Summary of distance to the site's neighbours and change in volume per atom in point defects in crystals that contain nitrogen

The table lists distance to the site's neighbours and change in volume per atom for 10 point defects in crystals that contain nitrogen, calculated with CHGNet 0.3.0 in the chgnet package.

| crystal | crystal structure | defect | mean distance to neighbours (Å) | change in volume (%) |
|---|---|---|---|---|
| InN | rock salt | Se-doped, cell of 32 atoms | 2.68 | 6.864 |
| BN | zinc blende | Zn-doped, cell of 54 atoms | 1.82 | 2.159 |
| Hf2Ti3NbN6 | C2/m | 16.7% C | 2.20 | 1.131 |
| MoN | P6_3/mmc | 6.25% W | 2.19 | 0.202 |
| ZnAl6SnN8 | Pm | O-doped, cell of 32 atoms | 2.04 | 0.428 |
| InAlN2 | P3m1 | 11.1% Cd | 2.22 | 0.013 |
| HfN | rock salt | 3.7% Zr | 2.31 | 0.184 |
| GaN | zinc blende | 3.7% Cr | 1.93 | 0.214 |
| WN | WC type | 12.5% Sb | 2.49 | 6.769 |
| Ti2CN | R-3m | 25% Mo | 2.20 | 1.225 |

The largest change in volume per atom belongs to Se-doped InN (6.864 %), the smallest to InAlN2 with 11.1% Cd (0.013 %). Here the distance to the site's neighbours and the change in volume per atom are not clearly related.